### Minimum direct gaps of crystals of space group I4/mmm from calculation

I ran PBE calculations in GPAW for 13 crystals of space group I4/mmm, and the table gives the minimum direct gaps that came out of them. Unlike the other columns, the mean atomic mass follows from the formula alone.

| crystal | minimum direct gap (eV) | mean atomic mass (u) |
|---|---|---|
| Pb3Te2S | 0.34 | 151.5 |
| Na5Au3O4 | 0.29 | 64.2 |
| SiO2 | 5.30 | 20.0 |
| Cd2SnF6 | 2.75 | 50.8 |
| Na3AuCl4 | 1.97 | 51.0 |
| K2HgO2 | 2.16 | 62.2 |
| Li2CN2 | 3.73 | 10.8 |
| Nb2O5 | 1.03 | 38.0 |
| Al2GaN3 | 3.13 | 27.6 |
| Ba2CaCl6 | 4.75 | 58.6 |
| Ba2ZrO4 | 3.25 | 61.4 |
| Pb3TeSe2 | 0.37 | 151.2 |
| Zr2HfO6 | 3.42 | 50.8 |

Crystals with a larger minimum direct gap mostly have a lower mean atomic mass. Ba2ZrO4 and Nb2O5 go against this: with 3.25 eV against 1.03 eV, Ba2ZrO4 has the larger minimum direct gap, while its mean atomic mass (61.4 u) is higher than that of Nb2O5 (38.0 u). I find the largest minimum direct gap for SiO2, 5.30 eV, and the smallest for Na5Au3O4, 0.29 eV.